Below you'll find density, volume per atom and shortest interatomic distance for 9 elemental crystals. These are calculated values. I used the unnamed code with PBEsol.

| crystal | structure | density (g/cm³) | volume per atom (Å³) | shortest distance (Å) |
|---|---|---|---|---|
| Zr | diamond | 5.24 | 28.97 | 2.66 |
| Rh | P6_3/mmc | 12.64 | 13.52 | 2.67 |
| Se | P3_121 | 5.44 | 24.11 | 2.44 |
| Mg | diamond | 1.03 | 38.99 | 2.94 |
| Gd | hcp | 8.33 | 31.44 | 3.52 |
| Sr | fcc | 2.80 | 51.93 | 4.19 |
| Si | C2/m | 2.24 | 20.81 | 2.32 |
| Os | fcc | 22.66 | 13.95 | 2.70 |
| Ni | diamond | 6.21 | 15.69 | 2.17 |

- Of all these crystals, Os has the highest density and Mg the lowest. The values are 22.66 g/cm³ and 1.03 g/cm³.
- Crystals with a higher density mostly have a smaller volume per atom. It's a tendency, not a rule.
- Gd and Si go against this. Gd has the higher density of the two (8.33 g/cm³ against 2.24 g/cm³), but its volume per atom is larger: 31.44 Å³ against 20.81 Å³.
- Gd is denser than Si even though it has the larger volume per atom. The reason is that its atoms are heavier on average: 157.2 u against 28.1 u.